## Defect formation energy and maximum gap near the Fermi level of point defects in crystals that contain tungsten

Here we look at 13 point defects in crystals that contain tungsten. Their defect formation energy and maximum gap near the Fermi level were calculated with rev-vdW-DF2 in VASP 6.6.1 and are given in the table.

```
crystal	crystal structure	defect	defect formation energy (eV)	max. gap near the Fermi level (eV)
WMoSe4	P-6m2	Se vacancy (next to 3 Mo), cell of 23 atoms	3.039	0.24
W2TeSeS2	P3m1	Te vacancy, cell of 23 atoms	1.644	0.25
WMoSe2S2	P3m1	W-on-Se antisite (next to 3 Mo), cell of 24 atoms	5.740	0.27
WMo3Te8	P-6m2	Te vacancy (site 3 of 4), cell of 35 atoms	2.330	0.28
W2TeSe3	P3m1	Se vacancy (site 1 of 3), cell of 23 atoms	3.360	0.30
WSe2	P6_3/mmc	Se interstitial, +0.5% biaxial strain in the (0001) plane, cell of 25 atoms	4.813	0.33
W3Se2S4	Cm	W-on-Se antisite (site 2 of 2), cell of 27 atoms	5.683	0.35
WMo3S8	Pmm2	S vacancy (site 1 of 4), cell of 23 atoms	3.364	0.42
W2Mo2Te5S3	Pm	Te-on-S antisite (site 2 of 3), cell of 24 atoms	1.185	0.42
W2TeS3	P3m1	W-on-Te antisite, cell of 24 atoms	4.179	0.44
WMoTeSe3	P3m1	W-on-Se antisite (site 3 of 3), cell of 24 atoms	5.632	0.57
WMoTe4	P-6m2	H interstitial, cell of 25 atoms	0.584	0.63
W3MoSe8	P-6m2	Se vacancy (site 3 of 4), cell of 35 atoms	3.058	0.69
```

The largest maximum gap near the Fermi level belongs to the Se vacancy in W3MoSe8 (0.69 eV). The smallest maximum gap near the Fermi level belongs to the Se vacancy in WMoSe4 (0.24 eV). Sorting by maximum gap near the Fermi level leaves the defect formation energy without a clear pattern. The defect energies are for neutral defects, with atoms exchanged with the pure elements.